Table of minimum direct gap and surface energy for films with (010) faces that contain oxygen

All 8 films with (010) faces that contain oxygen in the table were run through VASP with r2SCAN to obtain their minimum direct gap and surface energy.

| crystal | crystal structure | film | minimum direct gap (eV) | surface energy (J/m²) |
|---|---|---|---|---|
| CaAl2O4(010) | P2_1/m | 3.8 Å | 4.471 | 1.0 |
| AlGaO3(010) | Cc | 11.2 Å | 3.714 | 1.2 |
| Li5AlO4(010) | Pmmn | 9.6 Å | 3.693 | 1.1 |
| SiGeO4(010) | Pc | 14.2 Å | 3.566 | 1.7 |
| PbSO3(010) | P2_1/m | 10.6 Å | 3.527 | 0.4 |
| TiO2(010) | Pbca | 9.2 Å | 2.991 | 1.2 |
| HfO2(010) | P2_1/c | 10.3 Å | 2.266 | 2.9 |
| Ba2TaBiO6(010) | C2/m | 9.1 Å | 1.131 | 0.9 |

At the top of the range sits HfO2(010), with a surface energy of 2.9 J/m². PbSO3(010) is at the bottom with 0.4 J/m². Knowing the surface energy of a crystal here says little about its minimum direct gap.